**Calculated mean nearest-neighbour distance and density for crystals of space group R-3m**

For 13 crystals of space group R-3m we have calculated the mean nearest-neighbour distance and density with PET-OMAD-S, and the runs were done in UPET 0.3.1. The results are tabulated below. Unlike the other columns, the mean atomic mass is not a computed quantity but follows from the formula.

```
crystal   mean nearest-neighbour distance (Å)  density (g/cm³)  mean atomic mass (u)
NbAuN2                                 2.0419             10.1                    79
Hf2AlC                                 2.4337             10.1                    99
Cu                                     2.5181              9.3                    64
ZrHfO4                                 2.1780              8.6                    56
CoAgO2                                 1.9481              7.7                    50
NbAgN2                                 2.0681              7.2                    57
ZrVC2                                  2.1594              6.5                    42
AlSbN2                                 2.1812              6.4                    44
NbCuN2                                 1.8901              6.3                    46
ZrTi4N5                                2.1233              6.0                    35
Zr3Al4C6                               2.1217              4.8                    35
SrAs2C                                 2.1213              3.1                    62
K2HCl                                  2.9426              1.8                    29
```

Where the mean atomic mass is higher, the density is mostly higher as well, though not in every case. It does not hold for SrAs2C against ZrVC2: mean atomic mass 62 u against 42 u, but density 3.1 g/cm³ against 6.5 g/cm³, so the density of SrAs2C is lower.

SrAs2C is less dense than ZrVC2 despite its heavier atoms, because they take up more room (33.26 Å³ per atom against 10.59 Å³). The density climbs steadily down the group in NbCuN2 6.3 g/cm³, NbAgN2 7.2 g/cm³, NbAuN2 10.1 g/cm³, the rest of the formula staying the same.